## Results for crystals of space group P4/mmm that contain phosphorus: lattice parameter a and Fermi velocity

The following table contains calculated lattice parameter a and Fermi velocity for 11 crystals of space group P4/mmm that contain phosphorus. The calculations were done with PBE in VASP.

```
crystal  a (Å)  mean Fermi velocity (×10⁵ m/s)
LiPSe2   3.750                             4.3
MgCuPCl  3.812                             3.7
CuSnPF   3.974                            11.8
GaP      3.163                            11.0
V2PC     3.197                             4.0
Ti2PN    3.295                             5.1
NiSnPF   3.935                             2.3
MgCuPI   3.877                             4.2
In2PN    3.665                             4.7
YPbPO    3.892                             5.4
MgCuPBr  3.814                             4.1
```

The lowest Fermi velocity in this set is that of NiSnPF (2.3 ×10⁵ m/s), and the highest is that of CuSnPF (11.8 ×10⁵ m/s). The lattice parameters a show no clear dependence on the Fermi velocities in this table. The Fermi velocity rises steadily as one element is replaced by the next heavier member of its group (MgCuPCl 3.7 ×10⁵ m/s, MgCuPBr 4.1 ×10⁵ m/s, MgCuPI 4.2 ×10⁵ m/s).

Calculations of this kind cannot tell whether every crystal listed here can be synthesised, and some are known only as computed structures.